# Crystals of space group C2: Debye temperature, band gap and minimum optical phonon frequency

For 7 crystals of space group C2, the table reports the Debye temperature, band gap and minimum optical phonon frequency. These are calculated values: VASP was used with PBEsol throughout.

| crystal | elastic Debye temperature (K) | band gap (eV) | min. optical phonon at Γ (cm⁻¹) |
|---|---|---|---|
| Li2Ga2TeS3 | 274 | 2.489 | 77.16 |
| Li2Ga2TeO3 | 240 | 1.881 | 34.36 |
| Si3Ge2SnN8 | 676 | 2.287 | 128.50 |
| B3SbO6 | 446 | 3.865 | 133.93 |
| Al2Cu2TeS3 | 340 | 1.157 | 67.76 |
| Li2Ga2TeSe3 | 218 | 1.951 | 59.03 |
| Cu2B2SeS3 | 499 | 1.472 | 86.33 |

- Crystals with a higher Debye temperature mostly have a higher minimum optical phonon frequency as well, though not in every case.
- Li2Ga2TeO3 and Li2Ga2TeSe3 go against this tendency. The Debye temperature of Li2Ga2TeO3 (240 K) is higher than that of Li2Ga2TeSe3 (218 K), yet its minimum optical phonon frequency (34.36 cm⁻¹) is lower than the minimum optical phonon frequency of Li2Ga2TeSe3 (59.03 cm⁻¹).
- Averaged over the 4 crystals that contain tellurium, the minimum optical phonon frequency is 59.58 cm⁻¹. For the remaining crystals the mean is 116.25 cm⁻¹.